Change in volume per atom and distance to the site's neighbours for a set of selenium-doped crystals that contain oxygen

The table below lists change in volume per atom and distance to the site's neighbours for 17 selenium-doped crystals that contain oxygen, all calculated at the PBEsol level with the unnamed code.

```
crystal   crystal structure                      defect  change in volume (%)  mean distance to neighbours (Å)
ZnWO4                  P2/c  Se-doped, cell of 24 atoms                29.126                             2.35
SrSiO3     cubic perovskite  Se-doped, cell of 40 atoms                10.449                             2.33
Ni2SiO4              spinel  Se-doped, cell of 28 atoms                 6.136                             2.22
YVO4                 I4_1/a  Se-doped, cell of 24 atoms                 6.073                             2.27
Ba3SiO5              I4/mcm  Se-doped, cell of 36 atoms                 5.602                             2.22
GaInO3             P6_3/mmc  Se-doped, cell of 30 atoms                 5.375                             2.46
KNbO3                  P4mm  Se-doped, cell of 40 atoms                 4.216                             2.41
La2CuO4              I4/mmm  Se-doped, cell of 35 atoms                 3.831                             2.73
Sr3Ti2O7             I4/mmm  Se-doped, cell of 48 atoms                 3.641                             2.40
CaSnO3                  R-3  Se-doped, cell of 40 atoms                 3.402                             2.59
Sr3MoO6              P2_1/c  Se-doped, cell of 40 atoms                 3.399                             2.63
ZnO               rock salt  Se-doped, cell of 54 atoms                 3.249                             2.36
Sc2O3                  C2/m  Se-doped, cell of 45 atoms                 3.205                             2.50
LiTaO3                  R3c  Se-doped, cell of 40 atoms                 2.853                             2.50
Y2O3                   Ia-3  Se-doped, cell of 40 atoms                 2.804                             2.66
SbO2                   C2/c  Se-doped, cell of 36 atoms                 1.203                             1.90
CaV2O6                 C2/m  Se-doped, cell of 54 atoms                −0.507                             2.19
```

At 29.126 %, the change in volume per atom of Se-doped ZnWO4 is the largest in the set, while Se-doped CaV2O6 comes lowest with −0.507 %. Across these crystals, distance to the site's neighbours does not follow change in volume per atom in any obvious way.